Table of work function, surface energy, density of states near the Fermi level and mean nearest-neighbour distance for films that contain palladium

Calculations with PBE in VASP provided the work function, surface energy, density of states near the Fermi level and mean nearest-neighbour distance of the 11 films that contain palladium listed here.

```
crystal         crystal structure    film  work function (eV)  surface energy (J/m²)  DOS within 0.2 eV of the Fermi level (states/eV per atom)  mean nearest-neighbour distance (Å)
AlPd(001)                   P2_13   7.4 Å                4.43                  1.359                                                      0.318                                2.561
Pd2SiGe(100)               Pmn2_1   7.0 Å                4.52                  1.131                                                      0.355                                2.434
LiPd2Sb(110)              Heusler   6.8 Å                4.21                  0.727                                                      0.373                                2.653
PdSb2(001)                   Pa-3   9.8 Å                4.38                  0.498                                                      0.426                                2.661
PdSn(010)                    Pnma   8.0 Å                4.33                  0.983                                                      0.453                                2.687
AuPdSn2(10-10)              P-3m1   7.3 Å                4.08                  0.690                                                      0.468                                2.728
PdTe(11-20)             NiAs type   8.4 Å                4.75                  0.439                                                      0.533                                2.714
NiPdSiGe(010)              Pmn2_1  11.4 Å                4.70                  1.271                                                      0.540                                2.384
CoPdSeO(11-20)                R3m   6.3 Å                4.97                  0.513                                                      0.608                                1.987
PdSe2(110)                   Pa-3   6.6 Å                4.98                  0.480                                                      0.615                                2.434
PdPt(101)                  P4/mmm   4.6 Å                5.43                  1.450                                                      2.183                                2.714
```

As a tendency, the work function is larger for the crystals with a higher density of states near the Fermi level. The tendency fails for AuPdSn2(10-10) and AlPd(001). Although AuPdSn2(10-10) has the higher density of states near the Fermi level, 0.468 states/eV per atom against 0.318 states/eV per atom, its work function of 4.08 eV is smaller than the 4.43 eV of AlPd(001). PdPt(101) shows the largest work function in the table, 5.43 eV, while AuPdSn2(10-10) shows the smallest, 4.08 eV.